Here we look at 9 crystals of space group Pmn2_1. Their net spin moment per atom, density of states near the Fermi level and degree of spin polarisation near the Fermi level were calculated with PBEsol in VASP and are given in the table.

| crystal | net moment per atom (μB) | DOS within 0.2 eV of the Fermi level (states/eV per atom) | degree of spin polarisation (%) |
|---|---|---|---|
| MnCoTeC | 0.56 | 0.56 | 11.95 |
| Mn2AlB | 0.85 | 0.79 | 6.01 |
| FeRuCS | 0.16 | 0.69 | 10.64 |
| FeBiBr | 0.72 | 0.72 | 48.49 |
| VCoAs2 | 0.42 | 0.63 | 2.67 |
| VFeAs2 | 0.60 | 0.80 | 2.01 |
| FeHO2 | 0.25 | 0.46 | 99.67 |
| VSeO | 0.40 | 0.56 | 65.44 |
| VNiAs2 | 0.20 | 0.68 | 27.04 |

Crystals with a higher density of states near the Fermi level mostly have a lower degree of spin polarisation near the Fermi level. Not every pair fits. FeBiBr has a density of states near the Fermi level of 0.72 states/eV per atom and VCoAs2 one of 0.63 states/eV per atom, so the density of states near the Fermi level of FeBiBr is higher, but the degree of spin polarisation near the Fermi level of FeBiBr is higher: 48.49 %, compared with 2.67 % for VCoAs2.